This page gathers mean nearest-neighbour distance, density and band gap for 9 crystals of space group C2. None of these numbers are measured. They come from PBEsol calculations run in GPAW 26.7.0. Keep in mind that not every crystal listed here has necessarily been made. Some are known only from calculations, and these calculations cannot show whether they can be made.

| crystal | mean nearest-neighbour distance (Å) | density (g/cm³) | band gap (eV) |
|---|---|---|---|
| CdAu10Sn | 2.858 | 17.11 | 0.00 |
| LuSbAs | 2.789 | 8.97 | 0.00 |
| Ga2In4Sb3As3 | 2.579 | 5.65 | 0.00 |
| MgGe2SnO7 | 1.822 | 4.91 | 2.61 |
| Al2CdTe2Se2 | 2.513 | 4.83 | 1.53 |
| Al3Ga3In2As8 | 2.478 | 4.80 | 0.46 |
| TaSi5Ge6 | 2.420 | 4.72 | 0.00 |
| Zn4SiSn3P8 | 2.351 | 4.34 | 1.06 |
| MnCrP8 | 2.216 | 4.03 | 0.00 |

CdAu10Sn comes out on top in mean nearest-neighbour distance, at 2.858 Å, while MgGe2SnO7 sits at the bottom with 1.822 Å. If you compare pairs of crystals, the one with the higher density mostly also has the larger mean nearest-neighbour distance. Compare MgGe2SnO7 with TaSi5Ge6: MgGe2SnO7 has a higher density (4.91 g/cm³ versus 4.72 g/cm³), and still its mean nearest-neighbour distance of 1.822 Å is smaller than the 2.420 Å of TaSi5Ge6. MgGe2SnO7 and Al2CdTe2Se2 have nearly the same density (4.91 g/cm³ and 4.83 g/cm³), but their mean nearest-neighbour distance differs clearly: 1.822 Å against 2.513 Å.